### Crystals of space group P3m1 that contain nitrogen: calculated lattice parameter a and minimum direct gap

We consider 12 crystals of space group P3m1 that contain nitrogen. Their lattice parameter a and minimum direct gap were calculated at the AM05 level with SIESTA 5.4.2 and are listed in the table. The mean atomic mass in the table is not a result of the calculations but follows directly from the formula.

\begin{tabular}{lrrr}
\hline
crystal & mean atomic mass (u) & a (Å) & minimum direct gap (eV) \\
\hline
AlGa5N6 & 38 & 3.182 & 2.19 \\
Zn2NCl & 45 & 3.405 & 0.22 \\
YGaN2 & 47 & 3.489 & 1.61 \\
ScInN2 & 47 & 3.543 & 1.55 \\
Ga3AlN4 & 37 & 3.173 & 2.34 \\
ScAl2N3 & 23 & 3.200 & 3.01 \\
AlBN2 & 16 & 2.853 & 5.15 \\
ScBN2 & 21 & 3.042 & 1.96 \\
ZnSiN2 & 30 & 3.048 & 0.83 \\
GaAlN2 & 31 & 3.156 & 2.80 \\
YScGaN3 & 41 & 3.241 & 1.73 \\
TiHgN2 & 69 & 3.396 & 1.29 \\
\hline
\end{tabular}

Among these crystals, ScInN2 has the largest lattice parameter a, 3.543 Å, and AlBN2 the smallest, 2.853 Å. A higher mean atomic mass is mostly accompanied by a larger lattice parameter a in this set, though not in every case. An example that departs from the trend is Ga3AlN4. Its mean atomic mass of 37 u lies above the 23 u of ScAl2N3, yet its lattice parameter a is smaller: 3.173 Å against 3.200 Å. Taking only the 5 crystals that contain aluminium, the mean lattice parameter a comes to 3.113 Å. Over all other entries it is 3.309 Å.